Crystals that contain lead: mean nearest-neighbour distance and band gap

The table below lists the mean nearest-neighbour distance and band gap of 6 crystals that contain lead, calculated with AM05 in SIESTA 5.4.2.

\begin{tabular}{lrr}
\hline
crystal & mean nearest-neighbour distance (Å) & band gap (eV) \\
\hline
HfCuPbO4 (I4mm) & 2.0733 & 0.000 \\
HfPbO3 (cubic perovskite) & 2.2327 & 2.389 \\
CdCu2PbTe4 (I-42m) & 2.6631 & 0.000 \\
ZnPbSe2 (R-3m) & 2.7914 & 0.000 \\
PbBr2 (rutile) & 3.0398 & 2.561 \\
CsPbBr3 (Pnma) & 3.1315 & 2.870 \\
\hline
\end{tabular}

Taken as a whole, the table shows a tendency for the mean nearest-neighbour distance to be larger in crystals whose band gap is larger. Not every pair follows the pattern. For HfPbO3 and ZnPbSe2, the band gaps are 2.389 eV and 0.000 eV, so HfPbO3 has the larger band gap, yet the mean nearest-neighbour distances are 2.2327 Å and 2.7914 Å, and the mean nearest-neighbour distance of HfPbO3 is the smaller one. Of all entries, HfCuPbO4 has the smallest mean nearest-neighbour distance at 2.0733 Å, and CsPbBr3 the largest at 3.1315 Å.